## Lattice parameter a and density of crystals of space group Pmc2_1 that contain silicon

The table holds calculated lattice parameter a and density of 9 crystals of space group Pmc2_1 that contain silicon. Method: PBE. Program: Quantum ESPRESSO.

```
crystal     a (Å)  density (g/cm³)
YVSi2      3.7590             4.67
TiPdSi2    3.7492             5.85
ZrTiSi2    3.7274             4.93
HfTiSi2    3.7194             7.26
HfCo2WSi2  3.6846            11.06
TiVCo2Si2  3.6303             6.04
PdPtSi2    3.5496             9.77
PdIrSi2    3.5003             9.96
NiPdSiGe   3.4686             7.66
```

- The lattice parameter a is largest for YVSi2 (3.7590 Å) and smallest for NiPdSiGe (3.4686 Å).
- Where the density is higher, the lattice parameter a is mostly smaller.
- HfCo2WSi2 and NiPdSiGe break the trend. The density is higher for HfCo2WSi2 (11.06 g/cm³) than for NiPdSiGe (7.66 g/cm³). The lattice parameter a is larger for HfCo2WSi2 (3.6846 Å) than for NiPdSiGe (3.4686 Å).
- The mean lattice parameter a is 3.5669 Å for the 4 crystals that contain palladium. It is 3.7041 Å for the rest.